### Band gaps of crystals of space group P6_3/mmc that contain silver

The following table summarizes the band gaps of 8 crystals of space group P6_3/mmc that contain silver, as calculated with FLEUR MaX-R8.1 at the LDA level. The structures used here were obtained from a preceding relaxation with r2SCAN. The values of the mean atomic mass follow from the formula of each crystal and are not computed quantities.

```
crystal	band gap (eV)	mean atomic mass (u)
TiAg3	0.00	92.9
BaAgBi	0.00	151.4
Ag	0.00	107.9
InAg2	0.00	110.2
AlAgSe2	0.69	73.2
AgCl	1.05	71.7
AlAgO2	1.49	41.7
AlAgS2	1.53	49.7
```

The series AlAgO2 1.49 eV, AlAgS2 1.53 eV, AlAgSe2 0.69 eV differs by a single element taken from successive rows of one group, and the band gap does not change in a single direction. Crystals with a higher mean atomic mass tend to have a smaller band gap. A deviation is observed for AlAgS2 compared with AlAgO2. Its mean atomic mass is higher (49.7 u against 41.7 u), but its band gap (1.53 eV) is larger than that of AlAgO2 (1.49 eV). When the crystals are grouped, the 3 that contain aluminium show a mean band gap of 1.24 eV, while the remainder show 0.21 eV.